The following data cover 10 zirconium-doped crystals. For each crystal they give the substitution energy and maximum gap near the Fermi level, calculated with PBE in CP2K.

```
crystal   crystal structure                      defect  substitution energy (eV)  max. gap near the Fermi level (eV)
LaY2ScO6                 R3  Zr-doped, cell of 30 atoms                       1.6                                 3.8
HfTi2O6                  C2  Zr-doped, cell of 36 atoms                       0.6                                 3.7
ScTaO4                 C2/c  Zr-doped, cell of 24 atoms                       1.5                                 3.6
Al2O3                  C2/m  Zr-doped, cell of 30 atoms                       2.2                                 3.5
TiO2               P4_2/mnm  Zr-doped, cell of 24 atoms                      -0.8                                 2.0
K2TaNbO6               Pmm2  Zr-doped, cell of 40 atoms                       1.1                                 1.9
AlInO3                   Cm  Zr-doped, cell of 30 atoms                      -1.2                                 1.3
In2CdO4              spinel  Zr-doped, cell of 28 atoms                      -4.6                                 1.0
NbFeSb         half-Heusler  Zr-doped, cell of 24 atoms                      -0.3                                 0.4
YSc2AlN4               P2/m  Zr-doped, cell of 32 atoms                      -1.0                                 0.3
```

Crystals with a higher substitution energy tend to have a larger maximum gap near the Fermi level. Zr-doped Al2O3 runs against this tendency when compared with Zr-doped HfTi2O6. Its substitution energy is higher, with 2.2 eV as opposed to 0.6 eV. Its maximum gap near the Fermi level, however, is smaller, with 3.5 eV as opposed to 3.7 eV. Another exception involves Zr-doped NbFeSb and Zr-doped AlInO3. Here Zr-doped NbFeSb has a higher substitution energy, -0.3 eV versus -1.2 eV. Its maximum gap near the Fermi level of 0.4 eV is still smaller than the 1.3 eV of Zr-doped AlInO3.